**The net spin moment per atom and formation energy of crystals of space group Cmcm that contain iron**

For 14 crystals of space group Cmcm that contain iron I calculated the net spin moment per atom and formation energy with PBE, using VASP, and the following table sets out the results. One column differs from the others: the mean atomic mass is given by the formula, not by the calculations.

| crystal | net moment per atom (μB) | mean atomic mass (u) | formation energy (eV/atom) |
|---|---|---|---|
| Zn5FePt6B3 | 0.202 | 106 | -0.22 |
| La2Zn3Fe2Pb | 0.477 | 99 | -0.15 |
| Ca2ZnFe2Sn6 | 0.000 | 88 | -0.16 |
| Ga2Cd3Fe2Ni3 | 0.000 | 76 | -0.02 |
| Y5InFe5 | 0.215 | 76 | -0.06 |
| Sr2Ca2Fe4Ge3 | 0.653 | 63 | -0.17 |
| Ba2MgFe4Si4 | 0.458 | 58 | -0.30 |
| YFe2GeB | 0.430 | 57 | -0.37 |
| CrFe2BAs | 1.156 | 50 | -0.01 |
| SrLaFeO4 | 0.506 | 49 | -2.53 |
| Fe3BP | 0.732 | 42 | -0.27 |
| Fe2NiB3 | 0.234 | 34 | -0.34 |
| NaFeF3 | 0.800 | 27 | -2.25 |
| FePO4 | 0.813 | 25 | -1.78 |

As a rough rule, the higher the mean atomic mass, the smaller the net spin moment per atom, with some exceptions. Not every pair fits. For Sr2Ca2Fe4Ge3 and Fe2NiB3 the mean atomic mass is 63 u and 34 u, the net spin moment per atom 0.653 μB and 0.234 μB, so Sr2Ca2Fe4Ge3 has the larger net spin moment per atom in spite of its higher mean atomic mass. The mean net spin moment per atom is 0.226 μB for the 3 crystals that contain zinc and 0.545 μB for all others.